## Crystals of space group I-4m2 that contain arsenic: calculated formation energy and density

The table lists formation energy and density for 8 crystals of space group I-4m2 that contain arsenic. All values were calculated with PBE in the unnamed code.

```
crystal,formation energy (eV/atom),density (g/cm³)
Al3As2P,-0.5320,3.2
Sc2AsPO8,-2.5440,3.9
Ga3As2P,-0.3685,4.8
In3As2P,-0.2347,5.1
GaIn4As5,-0.2482,5.3
CaCoAgAs2,-0.3182,6.2
In3AsN2,0.1640,6.2
GaIn4Bi3As2,-0.0468,6.3
```

Where the formation energy is higher, the density is usually higher too. In3As2P and CaCoAgAs2 go against the tendency. The formation energy is higher for In3As2P, at -0.2347 eV/atom against -0.3182 eV/atom. Its density is still lower, at 5.1 g/cm³ against 6.2 g/cm³. The mean density is 4.2 g/cm³ among the 4 crystals that contain phosphorus. It is 6.0 g/cm³ among the others. The density increases steadily along Al3As2P 3.2 g/cm³, Ga3As2P 4.8 g/cm³, In3As2P 5.1 g/cm³. Only one element changes, going down its group. Calculations with PBE usually overestimate volumes slightly. As a result, they underestimate densities slightly. The calculations say nothing about whether each crystal can be made. Some are only known on paper.